Below are the electron affinity, band gap and ionisation energy of 7 films with (11-20) faces. They come from PBE+D3 calculations in CP2K. All geometries had been optimized with r2SCAN before this work.

```
crystal          crystal structure             film  electron affinity (eV)  band gap (eV)  ionisation energy (eV)
AlSb(11-20)               wurtzite            4.4 Å                     3.8           1.54                    5.30
Si2GeSn(11-20)                 R3m  8.3 Å, H-capped                     3.3           1.34                    4.62
ZnHgTeSe(11-20)                R3m            6.5 Å                     4.3           1.01                    5.27
MgZnO2(11-20)                 R-3m            6.0 Å                     4.0           0.91                    4.95
Al2InSb3(11-20)               P3m1            8.9 Å                     4.0           0.84                    4.80
SrZn2N2(11-20)               P-3m1            3.6 Å                     2.6           0.47                    3.09
KHgAs(11-20)              P6_3/mmc            6.8 Å                     3.6           0.17                    3.79
```

- The band gap ranges from 0.17 eV for KHgAs(11-20) to 1.54 eV for AlSb(11-20).
- Band gap and ionisation energy mostly rise together. A larger band gap usually comes with a higher ionisation energy.
- An exception is Si2GeSn(11-20). Its band gap of 1.34 eV is larger than the 0.91 eV of MgZnO2(11-20). Its ionisation energy of 4.62 eV is lower than the 4.95 eV of MgZnO2(11-20).